A comparison of transverse speed of sound, mean nearest-neighbour distance and shear modulus among crystals of space group Pm-3m that contain phosphorus

The following table summarises calculated transverse speed of sound, mean nearest-neighbour distance and shear modulus for 7 crystals of space group Pm-3m that contain phosphorus, obtained with SevenNet-0 in SevenNet.

```
crystal  transverse speed of sound (km/s)  mean nearest-neighbour distance (Å)  shear modulus (GPa)
Al4AsP3                             4.138                                2.567                57.93
Sn4As3P                             2.089                                2.885                27.56
Ca3PF3                              3.705                                2.666                31.29
Al4As3P                             3.076                                2.623                39.55
Ca3GeP                              3.083                                2.914                22.66
Sn4AsP3                             2.473                                2.818                36.45
Y3InP4                              3.027                                2.838                42.04
```

Among all entries, the largest mean nearest-neighbour distance is found for Ca3GeP and the smallest mean nearest-neighbour distance for Al4AsP3, with values of 2.914 Å and 2.567 Å respectively. Sorting the crystals by mean nearest-neighbour distance reveals a general tendency for the shear modulus to be lower where the mean nearest-neighbour distance is larger. A counterexample is provided by Y3InP4, whose mean nearest-neighbour distance of 2.838 Å is larger than the 2.666 Å of Ca3PF3, while its shear modulus of 42.04 GPa is higher than that of Ca3PF3, which is 31.29 GPa.